## Point defects in crystals that contain oxygen: distance to the site's neighbours, change in volume per atom and maximum gap near the Fermi level

The following table reports calculated distance to the site's neighbours, change in volume per atom and maximum gap near the Fermi level for 8 point defects in crystals that contain oxygen. The calculations were made with HSE06, and the unnamed code was used throughout.

```
crystal  crystal structure                      defect  mean distance to neighbours (Å)  change in volume (%)  max. gap near the Fermi level (eV)
InCuO2                R-3m                     12.5% S                            2.133                  4.21                                1.72
AlAgO2            P6_3/mmc  Co-doped, cell of 32 atoms                            1.924                 -0.22                                2.79
LiNbO3                 R3c                    12.5% Cu                            2.393                  0.95                                2.98
PbTiO3              P2_1/m  Sn-doped, cell of 30 atoms                            2.419                 -1.11                                3.47
SiO2                  Ibam   H-doped, cell of 54 atoms                            1.822                  3.67                                3.70
YGaO3               P6_3cm   S-doped, cell of 30 atoms                            2.197                  4.56                                4.01
LaVO4               P2_1/c   S-doped, cell of 24 atoms                            2.098                  4.28                                4.08
AlBiO3                 R3c  Ga-doped, cell of 40 atoms                            1.982                  1.18                                4.25
```

Of the crystals in the table, Sn-doped PbTiO3 has the largest distance to the site's neighbours, at 2.419 Å, and H-doped SiO2 the smallest, at 1.822 Å. The values of the distance to the site's neighbours and those of the maximum gap near the Fermi level vary independently of one another, as far as this table shows.